Table of lattice parameter a and band gap for crystals with the zinc-blende structure

For 12 crystals with the zinc-blende structure, we calculated the lattice parameter a and band gap with r2SCAN+D3(BJ), running GPAW. Here is what came out. The mean atomic mass in the table follows from the formula alone, so no calculation was needed for it.

| crystal | mean atomic mass (u) | a (Å) | band gap (eV) |
|---|---|---|---|
| InSb | 118 | 6.51 | 0.16 |
| BeS | 21 | 4.85 | 3.57 |
| HgF | 110 | 5.55 | 0.00 |
| BSb | 66 | 5.22 | 0.85 |
| GeSn | 96 | 6.09 | 0.00 |
| PbTe | 167 | 7.24 | 0.68 |
| BP | 21 | 4.52 | 1.40 |
| BN | 12 | 3.60 | 5.02 |
| GaTe | 99 | 6.49 | 0.00 |
| AlN | 20 | 4.36 | 3.99 |
| HgS | 116 | 5.92 | 0.00 |
| BeTe | 68 | 5.62 | 2.33 |

Where the mean atomic mass is higher, the band gap is usually smaller. PbTe and GeSn go against this. The mean atomic mass of PbTe is higher (167 u versus 96 u), but its band gap, 0.68 eV, is larger than the 0.00 eV of GeSn.